## Calculated change in volume per atom and distance to the site's neighbours for point defects in crystals that contain platinum

Using SevenNet and the SevenNet-l3i5 method, we computed the change in volume per atom and distance to the site's neighbours for 10 point defects in crystals that contain platinum, and the table gathers them in one place.

```
crystal     crystal structure                      defect  change in volume (%)  mean distance to neighbours (Å)
CaScPt4                 F-43m  Ti-doped, cell of 24 atoms                  -0.8                             3.15
PtSi                     Pnma                      25% In                   8.9                             2.84
LiMgPtSn                F-43m  Ti-doped, cell of 32 atoms                  -0.5                             2.76
Cu3PtSn4                 P2/m                    16.7% Zn                   1.7                             2.75
FeNi5Pt2               P4/mmm                      10% Pd                   2.6                             2.64
PdPtSi2                Pmn2_1  Ni-doped, cell of 32 atoms                  -1.2                             2.61
FeCo3Ni3Pt              P-4m2  Al-doped, cell of 32 atoms                   0.8                             2.60
Al2Pt            antifluorite  Ga-doped, cell of 24 atoms                   0.1                             2.60
NiCu6Pt                P4/mmm  Zn-doped, cell of 32 atoms                   0.4                             2.59
PtIrO4                   Cmmm  Cl-doped, cell of 24 atoms                   3.2                             2.19
```

There is no evident pattern connecting the change in volume per atom with the distance to the site's neighbours among these crystals. No crystal here exceeds Ti-doped CaScPt4 in distance to the site's neighbours, which reaches 3.15 Å, and none falls below Cl-doped PtIrO4, at 2.19 Å.